### Values of volume per atom and effective hole mass for crystals that contain lutetium

This table lists the volume per atom and effective hole mass of 8 crystals that contain lutetium, calculated with optB88-vdW in SIESTA.

```
crystal,structure,volume per atom (Å³),hole mass (mₑ)
LuAlGa2Se6,R3,24.02,0.853
LuSiO,R-3m,16.52,0.601
LiLu4ScS8,F-43m,23.74,0.699
LuAlGa2O6,R3,10.76,1.964
LuAlGa2S6,R3,20.38,1.041
LiLu4InS8,F-43m,24.03,0.485
LiLu4AlS8,F-43m,22.81,0.554
LuYO3,P3m1,13.34,0.879
```

Among these, LiLu4InS8 has the largest volume per atom (24.03 Å³) and LuAlGa2O6 has the smallest volume per atom (10.76 Å³). In most cases, the crystals with a larger effective hole mass show a smaller volume per atom. LuAlGa2Se6 doesn't follow this tendency: its effective hole mass is larger than that of LuSiO (0.853 mₑ against 0.601 mₑ), yet its volume per atom is larger (24.02 Å³ against 16.52 Å³).